**Crystals of space group P31m that contain nitrogen, calculated lattice parameter a, Debye temperature, density and shear modulus**

The table lists the lattice parameter a, Debye temperature, density and shear modulus of 15 crystals of space group P31m that contain nitrogen, calculated with PET-MAD-S 1.6 in UPET.

| crystal | a (Å) | elastic Debye temperature (K) | density (g/cm³) | shear modulus (GPa) |
|---|---|---|---|---|
| InB5N6 | 4.7295 | 1184.47 | 4.9 | 235.6 |
| B6P5N | 5.3618 | 1125.09 | 3.0 | 174.4 |
| Zr3Hf3CN5 | 5.4592 | 573.31 | 10.3 | 163.4 |
| Al3GaB2N6 | 5.0877 | 981.91 | 4.0 | 151.1 |
| Al3Ga2BN6 | 5.2750 | 859.39 | 4.4 | 138.4 |
| Zr3Hf3C5N | 5.6771 | 524.19 | 9.7 | 132.3 |
| Ta4CN | 5.3570 | 402.28 | 15.3 | 128.0 |
| Al5GaN6 | 5.4017 | 860.23 | 3.8 | 123.7 |
| AlGa3In2N6 | 5.7023 | 550.27 | 6.1 | 90.3 |
| Ga6AsN5 | 5.7482 | 540.99 | 6.1 | 88.8 |
| Al2InB3N6 | 5.0706 | 684.36 | 4.4 | 79.7 |
| ScAl2In3N6 | 5.8619 | 508.84 | 5.4 | 71.6 |
| Sc5AlN6 | 6.2892 | 629.47 | 3.6 | 71.1 |
| Al6P5N | 6.4682 | 595.37 | 2.5 | 56.1 |
| Ga6As5N | 6.6780 | 354.61 | 5.5 | 47.1 |

In most cases, the crystal with the higher Debye temperature has the lower density. This does not hold for InB5N6 and Al6P5N. The Debye temperature of InB5N6, 1184.47 K, exceeds the 595.37 K of Al6P5N, but the density of InB5N6 is higher: 4.9 g/cm³ against 2.5 g/cm³.

Of all entries, Ta4CN has the highest density and Al6P5N the lowest: 15.3 g/cm³ and 2.5 g/cm³. The 3 crystals that contain carbon have a mean density of 11.8 g/cm³, the others one of 4.5 g/cm³.